## Calculated effective hole mass and minimum direct gap of crystals of three elements

The following table presents calculated values of the effective hole mass and minimum direct gap for 12 crystals of three elements. The calculations were performed in VASP 6.6.1 with SCAN. The crystal structures used in these calculations had previously been relaxed with PBE. Whereas the other quantities were calculated, the mean atomic mass is fixed by the chemical formula.

```
crystal           mean atomic mass (u)  hole mass (mₑ)  minimum direct gap (eV)
HfSiO4 (I4_1md)                   45.1             1.8                    3.735
CaMgH4 (P2_1/m)                   11.4             1.0                    3.600
ZrSnO4 (Pc)                       45.7             2.5                    3.436
Hf3SnO8 (Pmm2)                    65.2             1.4                    3.142
Hf3TiO8 (Pmm2)                    59.3             1.7                    3.112
SnSiO4 (I4_1md)                   35.1             1.5                    2.771
YNbO4 (P-4m2)                     41.0             1.5                    2.450
HfPb4O6 (R-3c)                   100.3             0.8                    1.910
Si7SnC8 (Pm)                      25.7             0.6                    1.889
ZnGeN2 (R-3m)                     41.5             0.6                    1.275
Al3Ga4As7 (R3m)                   63.2             0.2                    0.834
Pb5Te4S (I4/mmm)                 157.8             0.1                    0.620
```

On the whole, the minimum direct gap is larger where the effective hole mass is larger. The tendency does not hold for Hf3TiO8 and CaMgH4. The effective hole mass is 1.7 mₑ for Hf3TiO8 and 1.0 mₑ for CaMgH4, but the minimum direct gap of Hf3TiO8, 3.112 eV, is smaller than the 3.600 eV of CaMgH4.